Point defects in crystals that contain indium: distance to the site's neighbours, change in volume per atom and gap between filled and empty levels

We calculated the distance to the site's neighbours, change in volume per atom and gap between filled and empty levels of 15 point defects in crystals that contain indium with HISS in the unnamed plane-wave code, and the results are listed below.

```
crystal,crystal structure,defect,mean distance to neighbours (Å),change in volume (%),gap between filled and empty levels (eV)
In7As4P3,R3,"Si-doped, cell of 28 atoms",2.56,0.646,0.000
InCuSe2,I-42d,25% Sb,2.75,2.638,0.767
GaIn3Sb4,I-42m,"B-doped, cell of 32 atoms",2.35,-2.773,0.789
InAs,zinc blende,12.5% Nb,2.59,-0.814,0.836
CuInS2,I-42d,"Sb-doped, cell of 32 atoms",2.62,1.360,1.343
InAgSe2,I-42d,"S-doped, cell of 40 atoms",2.52,-0.647,1.482
In2O3,R-3c,25% Li,2.23,1.217,1.576
Mg2InPN4,Pmn2_1,"Hg-doped, cell of 64 atoms",2.31,0.599,1.824
In4CdP4S,R3m,"Al-doped, cell of 40 atoms",2.40,-1.124,1.856
Mg2InSbN4,Pmn2_1,"Na-doped, cell of 64 atoms",2.30,0.967,2.163
In2S3,R-3c,"Fe-doped, cell of 40 atoms",2.50,-1.078,2.321
In2CdO4,spinel,12.5% Ga,2.02,-2.395,3.600
Na3InP2O8,C2/m,"N-doped, cell of 42 atoms",1.64,0.794,3.961
InGaZnO4,R3m,"Co-doped, cell of 28 atoms",1.97,-3.515,4.383
In2Si2O7,C2/m,"Ga-doped, cell of 44 atoms",2.01,-1.894,6.000
```

On the whole, crystals with a larger gap between filled and empty levels have a smaller distance to the site's neighbours, though not every pair follows this. Fe-doped In2S3 goes against this: its gap between filled and empty levels is larger than that of In2O3 with 25% Li (2.321 eV against 1.576 eV), yet its distance to the site's neighbours is larger (2.50 Å against 2.23 Å). The mean gap between filled and empty levels is 3.904 eV among the 5 crystals that contain oxygen, compared with 1.338 eV among the rest.